The distance to the site's neighbours and maximum gap near the Fermi level of point defects in crystals that contain strontium

The table lists the distance to the site's neighbours and maximum gap near the Fermi level of 12 point defects in crystals that contain strontium, calculated with r2SCAN in the unnamed plane-wave code.

| crystal | crystal structure | defect | mean distance to neighbours (Å) | max. gap near the Fermi level (eV) |
|---|---|---|---|---|
| SrHfO3 | Pnma | Sc-doped, cell of 40 atoms | 2.0991 | 4.8 |
| Sr3As2O8 | R-3m | Ge-doped, cell of 26 atoms | 1.7500 | 4.8 |
| SrWO4 | I4_1/a | 10% Lu | 2.3819 | 4.6 |
| Sr3V2O8 | R-3m | 12.5% Sn | 1.9299 | 3.9 |
| SrBiClO2 | Cmcm | 16.7% Se | 3.5958 | 3.2 |
| SrMoO4 | I4_1/a | Ti-doped, cell of 24 atoms | 1.8357 | 3.0 |
| SrO2 | Cmcm | 12.5% Ba | 2.6455 | 3.0 |
| Sr4Te3S | Pm-3m | K-doped, cell of 32 atoms | 3.3459 | 2.4 |
| SrCu2SiS4 | I-42m | In-doped, cell of 32 atoms | 2.4172 | 1.4 |
| SrAgBiSe3 | P2_1/m | Sn-doped, cell of 24 atoms | 2.9025 | 0.9 |
| Sr3SiO | Imma | Sn-doped, cell of 40 atoms | 3.6188 | 0.4 |
| SrCaSb | I4/mmm | Sn-doped, cell of 30 atoms | 3.3935 | 0.2 |

- A close match in distance to the site's neighbours between SrWO4 with 10% Lu (2.3819 Å) and In-doped SrCu2SiS4 (2.4172 Å) does not extend to the maximum gap near the Fermi level, which is 4.6 eV and 1.4 eV respectively.
- A larger distance to the site's neighbours tends to go with a smaller maximum gap near the Fermi level, although not in every case.
- One departure from the trend concerns SrBiClO2 with 16.7% Se and In-doped SrCu2SiS4. The distance to the site's neighbours is 3.5958 Å for SrBiClO2 with 16.7% Se and 2.4172 Å for In-doped SrCu2SiS4, while the maximum gap near the Fermi level is 3.2 eV and 1.4 eV respectively, so the maximum gap near the Fermi level of SrBiClO2 with 16.7% Se is larger.
- Averaged over the 8 crystals that contain oxygen, the maximum gap near the Fermi level is 3.5 eV, compared with 1.2 eV for the remaining entries.